**Shear modulus, effective electron mass, electronic permittivity and band gap for a set of crystals that contain cadmium**

Calculated shear modulus, effective electron mass, electronic permittivity and band gap are tabulated for 10 crystals that contain cadmium. Calculations were done with PBE+D3(BJ) in the unnamed plane-wave code.

```json
[
  {"crystal": "Mg2ZnCdCl8", "structure": "P-1", "shear modulus (GPa)": 11.3, "electron mass (mₑ)": 0.5, "electronic relative permittivity": 3.195, "band gap (eV)": 4.14},
  {"crystal": "MgCdCl4", "structure": "C2/m", "shear modulus (GPa)": 10.9, "electron mass (mₑ)": 0.5, "electronic relative permittivity": 3.181, "band gap (eV)": 3.92},
  {"crystal": "ZnCdCl4", "structure": "C2/m", "shear modulus (GPa)": 10.7, "electron mass (mₑ)": 0.4, "electronic relative permittivity": 3.522, "band gap (eV)": 3.67},
  {"crystal": "Zn3CdBr2Cl6", "structure": "P3m1", "shear modulus (GPa)": 10.2, "electron mass (mₑ)": 0.4, "electronic relative permittivity": 3.773, "band gap (eV)": 3.11},
  {"crystal": "Cd2BrCl3", "structure": "P3m1", "shear modulus (GPa)": 9.5, "electron mass (mₑ)": 0.3, "electronic relative permittivity": 3.671, "band gap (eV)": 2.88},
  {"crystal": "Cd3Br2Cl4", "structure": "P-1", "shear modulus (GPa)": 9.1, "electron mass (mₑ)": 0.3, "electronic relative permittivity": 3.666, "band gap (eV)": 2.99},
  {"crystal": "Cd3Br5Cl", "structure": "Cm", "shear modulus (GPa)": 9.1, "electron mass (mₑ)": 0.3, "electronic relative permittivity": 4.019, "band gap (eV)": 2.75},
  {"crystal": "ZnCd3Br2Cl6", "structure": "P3m1", "shear modulus (GPa)": 9.0, "electron mass (mₑ)": 0.3, "electronic relative permittivity": 3.710, "band gap (eV)": 2.87},
  {"crystal": "CaCdBr4", "structure": "P2/m", "shear modulus (GPa)": 8.4, "electron mass (mₑ)": 0.4, "electronic relative permittivity": 3.692, "band gap (eV)": 3.02},
  {"crystal": "CdHgCl4", "structure": "C2/m", "shear modulus (GPa)": 7.1, "electron mass (mₑ)": 0.4, "electronic relative permittivity": 3.837, "band gap (eV)": 2.33}
]
```

Cd3Br5Cl has the highest electronic permittivity in the table, at 4.019. MgCdCl4 has the lowest, at 3.181. Where the band gap is larger, the electronic permittivity is usually lower. Compare Zn3CdBr2Cl6 (band gap 3.11 eV, electronic permittivity 3.773) with Cd2BrCl3 (band gap 2.88 eV, electronic permittivity 3.671). Zn3CdBr2Cl6 has the larger band gap, yet the higher electronic permittivity. The 6 crystals that contain bromine have a mean electronic permittivity of 3.755, the others a mean of 3.434.

With PBE+D3(BJ), calculated band gaps usually fall below measured values.